Listed here are the band gap and effective electron mass of 7 crystals that contain oxygen, as obtained from revPBE+D3 calculations run in SIESTA 5.4.2. The calculations used structures that had first been relaxed with PBE. Mind that the mean atomic mass is not calculated here. It is fixed by the chemical formula.

| crystal | band gap (eV) | mean atomic mass (u) | electron mass (mₑ) |
|---|---|---|---|
| MgZn3Cd3O7 (Cm) | 0.5 | 47.83 | 0.1 |
| GeSnO4 (P2_1/c) | 0.6 | 42.56 | 0.2 |
| GeSnO4 (Pmn2_1) | 0.6 | 42.56 | 0.2 |
| AlInCu2O4 (P312) | 0.9 | 41.61 | 0.5 |
| AlInCu2O4 (P-31m) | 0.9 | 41.61 | 0.5 |
| Mg2GeSnO6 (R3) | 3.0 | 33.59 | 0.3 |
| Si4GeSnO12 (C2) | 3.7 | 27.54 | 0.7 |

Of the crystals in the table, Si4GeSnO12 has the largest effective electron mass (0.7 mₑ) and MgZn3Cd3O7 the smallest (0.1 mₑ). If one sorts the crystals by effective electron mass, the band gap mostly increases along with it: a larger effective electron mass tends to come with a larger band gap. The tendency does not hold for AlInCu2O4 (P312) and Mg2GeSnO6. With 0.5 mₑ against 0.3 mₑ, AlInCu2O4 (P312) has the larger effective electron mass, but with 0.9 eV against 3.0 eV, its band gap is smaller.

A band gap from revPBE+D3 is usually an underestimate of the measured one.